# Values of net spin moments per atom for a set of crystals of four elements

With r2SCAN in VASP 6.6.1, the net spin moments per atom were calculated for 8 crystals of four elements, and the table collects the results. A note on structures. These were relaxed with PBE+U before the calculations here. Unlike the other columns, the mean atomic mass needs no calculation. The formula gives it.

```
crystal              mean atomic mass (u)  net moment per atom (μB)
SrTa2Ni2O7 (I4/mmm)                  56.6                      0.18
BaLuNi2O5 (P4/mmm)                   56.6                      0.33
BaSr4V5O15 (P4/mmm)                  39.3                      0.20
V2AlInO8 (P-3m1)                     31.0                      0.00
Na2MnRhF7 (Imma)                     30.6                      0.00
HfMnTlF7 (Cmcm)                      57.1                      0.50
CsNiSnO4 (P2_1)                      53.5                      0.00
K2NaV3O9 (Pm)                        26.5                      0.00
```

Look at one pair: SrTa2Ni2O7 and HfMnTlF7. The mean atomic mass hardly differs (56.6 u, 57.1 u). The net spin moment per atom differs a good deal (0.18 μB, 0.50 μB). Now compare mean atomic mass and net spin moment per atom. Crystals with a higher mean atomic mass mostly have a larger net spin moment per atom as well. This is a tendency, not a strict rule. Not every pair follows the trend. For SrTa2Ni2O7 the mean atomic mass is 56.6 u and the net spin moment per atom is 0.18 μB. For BaSr4V5O15 they are 39.3 u and 0.20 μB. So SrTa2Ni2O7 has the higher mean atomic mass, but its net spin moment per atom is smaller.